For 11 crystals that contain phosphorus we calculated the Debye temperature, formation energy and elastic constant C12 with SevenNet-0, using SevenNet 0.13.0, and collected the results in the table below.

| crystal | elastic Debye temperature (K) | formation energy (eV/atom) | C12 (GPa) |
|---|---|---|---|
| B2PN (I-42d) | 815 | −0.3119 | 148 |
| CaLi2MgP2O8 (P-3) | 546 | −2.6376 | 74 |
| Al4AsP3 (R-3m) | 534 | −0.3902 | 72 |
| Al3AsP2 (P3m1) | 424 | −0.5938 | 60 |
| Al2AsP (P3m1) | 409 | −0.5663 | 56 |
| InBPN (P3m1) | 339 | −0.1514 | 74 |
| Ga5InP6 (R3) | 324 | −0.3806 | 54 |
| GaIn2As2P (P3m1) | 232 | −0.2597 | 35 |
| Al4Bi2SbP (P3m1) | 198 | −0.0874 | 34 |
| In3SbAsP (P3m1) | 174 | −0.1604 | 30 |
| Na6BiP (P-6m2) | 168 | −0.3231 | 20 |

Across the table, a higher elastic constant C12 tends to go with a higher Debye temperature. Compare InBPN with Al3AsP2. Although InBPN has the higher elastic constant C12 (74 GPa, against 60 GPa), its Debye temperature of 339 K is lower than the 424 K of Al3AsP2. The highest elastic constant C12 here is that of B2PN, 148 GPa, and the lowest is that of Na6BiP, 20 GPa.